# Crystals that contain mercury: volume per atom and formation energy

For 10 crystals that contain mercury, SOGGA calculations in VASP 6.6.1 yield the volume per atom and formation energy shown in the table. Unlike the other columns, the mean atomic mass follows from the formula rather than from the calculations. These calculations do not establish that every crystal here can be made. Some exist only on paper.

<table>
<tr><th>crystal</th><th>volume per atom (Å³)</th><th>formation energy (eV/atom)</th><th>mean atomic mass (u)</th></tr>
<tr><td>Hg2SeS (Cm)</td><td>26.9</td><td>-0.1648</td><td>128.05</td></tr>
<tr><td>BeHg2PbTe4 (R3m)</td><td>33.1</td><td>-0.0597</td><td>140.97</td></tr>
<tr><td>Cu2HgSnS4 (I-42m)</td><td>20.6</td><td>-0.3177</td><td>71.83</td></tr>
<tr><td>Cu2HgSnSeS3 (Cm)</td><td>21.4</td><td>-0.2948</td><td>77.69</td></tr>
<tr><td>Cu2HgSiS4 (Pmn2_1)</td><td>18.6</td><td>-0.4266</td><td>60.50</td></tr>
<tr><td>Cu2HgSnSe2S2 (Fmm2)</td><td>22.2</td><td>-0.2705</td><td>83.56</td></tr>
<tr><td>Li2HgPbTe4 (I-42m)</td><td>32.1</td><td>-0.3231</td><td>116.51</td></tr>
<tr><td>Zr4Ti4Ag3Hg (I4mm)</td><td>18.6</td><td>-0.1014</td><td>90.05</td></tr>
<tr><td>Cu2HgSiO4 (Pmn2_1)</td><td>11.7</td><td>-1.2023</td><td>52.47</td></tr>
<tr><td>LiCuHgPbTe4 (I-4)</td><td>31.1</td><td>-0.1810</td><td>123.58</td></tr>
</table>

A higher formation energy usually goes with a higher mean atomic mass in this set. One exception is Cu2HgSnSeS3 compared with Li2HgPbTe4. Its formation energy is higher (-0.2948 eV/atom against -0.3231 eV/atom), while its mean atomic mass is lower (77.69 u against 116.51 u). Cu2HgSnS4 and Li2HgPbTe4 have nearly the same formation energy, -0.3177 eV/atom and -0.3231 eV/atom, but clearly different mean atomic masses, 71.83 u and 116.51 u. For the 6 crystals that contain copper, the formation energy averages -0.4488 eV/atom. The rest average -0.1623 eV/atom.